This memo collects calculated band gap and density for 9 crystals of space group I-4 that contain nitrogen. The calculations were run with PBEsol in VASP 6.6.1.

| crystal | band gap (eV) | density (g/cm³) |
|---|---|---|
| TlGe2BiN4 | 0.0 | 8.66 |
| TlGe2SbN4 | 0.0 | 7.53 |
| Ag2AsPN4 | 1.1 | 6.67 |
| YGaIn2N4 | 1.0 | 6.19 |
| Zn2InPN4 | 1.4 | 6.01 |
| YAlIn2N4 | 1.2 | 5.72 |
| Zn2GaPN4 | 2.5 | 5.65 |
| Zn2AlPN4 | 3.0 | 4.91 |
| Ca2SiGeN4 | 3.7 | 3.95 |

The highest density in the table belongs to TlGe2BiN4 (8.66 g/cm³), and the lowest belongs to Ca2SiGeN4 (3.95 g/cm³). The density and the band gap mostly move in opposite directions. A crystal with a higher density usually has a smaller band gap. One exception: Ag2AsPN4 has a higher density than YGaIn2N4 (6.67 g/cm³ against 6.19 g/cm³), while the band gap of Ag2AsPN4 is larger (1.1 eV against 1.0 eV). Band gaps calculated with PBEsol are usually smaller than measured ones.